Computed change in volume per atom, distance to the site's neighbours and maximum gap near the Fermi level for point defects in crystals that contain arsenic

The table lists the change in volume per atom, distance to the site's neighbours and maximum gap near the Fermi level of 7 point defects in crystals that contain arsenic, calculated with LDA in SIESTA.

```json
[
  {"crystal": "CdAs2", "crystal structure": "I4_122", "defect": "Cu-doped, cell of 24 atoms", "change in volume (%)": -3.2, "mean distance to neighbours (Å)": 2.438, "max. gap near the Fermi level (eV)": 0.362},
  {"crystal": "InAs", "crystal structure": "zinc blende", "defect": "Mo-doped, cell of 32 atoms", "change in volume (%)": -1.1, "mean distance to neighbours (Å)": 2.425, "max. gap near the Fermi level (eV)": 0.244},
  {"crystal": "Al3InAs4", "crystal structure": "P-43m", "defect": "Si-doped, cell of 32 atoms", "change in volume (%)": 0.1, "mean distance to neighbours (Å)": 2.448, "max. gap near the Fermi level (eV)": 1.332},
  {"crystal": "Na2MgZnAs2", "crystal structure": "P-4m2", "defect": "Al-doped, −2% biaxial strain in the (001) plane, cell of 24 atoms", "change in volume (%)": 0.9, "mean distance to neighbours (Å)": 2.772, "max. gap near the Fermi level (eV)": 0.642},
  {"crystal": "Ga4As3P", "crystal structure": "P-43m", "defect": "S-doped, cell of 32 atoms", "change in volume (%)": 1.3, "mean distance to neighbours (Å)": 2.466, "max. gap near the Fermi level (eV)": 0.616},
  {"crystal": "Ga3In4AsP6", "crystal structure": "Cm", "defect": "12.5% Pb", "change in volume (%)": 1.7, "mean distance to neighbours (Å)": 2.675, "max. gap near the Fermi level (eV)": 0.275},
  {"crystal": "Ga5As4P", "crystal structure": "R3m", "defect": "6.25% Bi", "change in volume (%)": 1.7, "mean distance to neighbours (Å)": 2.605, "max. gap near the Fermi level (eV)": 0.311}
]
```

A larger distance to the site's neighbours mostly goes with a larger change in volume per atom. Al-doped Na2MgZnAs2 has a larger distance to the site's neighbours than Ga5As4P with 6.25% Bi, 2.772 Å against 2.605 Å, but a smaller change in volume per atom, 0.9 % against 1.7 %. This runs against the trend.